**Calculated surface energy, ionisation energy and minimum direct gap of films that contain cadmium**

Below you will find 8 films that contain cadmium. Their surface energy, ionisation energy and minimum direct gap were computed with PBEsol in the unnamed plane-wave code.

```
crystal,crystal structure,film,surface energy (J/m²),ionisation energy (eV),minimum direct gap (eV)
HgCdTe2(11-20),P3m1,6.9 Å,0.202,5.300,1.4
Cd4As2S(11-20),P3m1,11.1 Å,0.216,4.958,0.5
MgCdHg3S5(100),Imm2,4.1 Å,0.288,5.758,1.5
Zn2CdSe2S(11-20),P3m1,6.0 Å,0.441,5.744,1.9
CdBiBrO2(010),P2_1/m,8.4 Å,0.449,6.341,2.9
Mg2CdSeS2(010),Cmc2_1,10.7 Å,0.489,6.198,2.3
Mg2ZnCd2S5(100),Imm2,8.0 Å,0.511,6.147,2.2
CdSnO3(11-20),R3c,8.3 Å,1.194,6.573,0.8
```

The highest ionisation energy in the table belongs to CdSnO3(11-20) (6.573 eV). The lowest ionisation energy belongs to Cd4As2S(11-20) (4.958 eV). If you compare pairs of crystals, the one with the higher surface energy mostly also has the higher ionisation energy. An example that breaks the pattern: Mg2ZnCd2S5(100) (surface energy 0.511 J/m², ionisation energy 6.147 eV) and CdBiBrO2(010) (surface energy 0.449 J/m², ionisation energy 6.341 eV). Although the surface energy of Mg2ZnCd2S5(100) is higher, its ionisation energy is lower.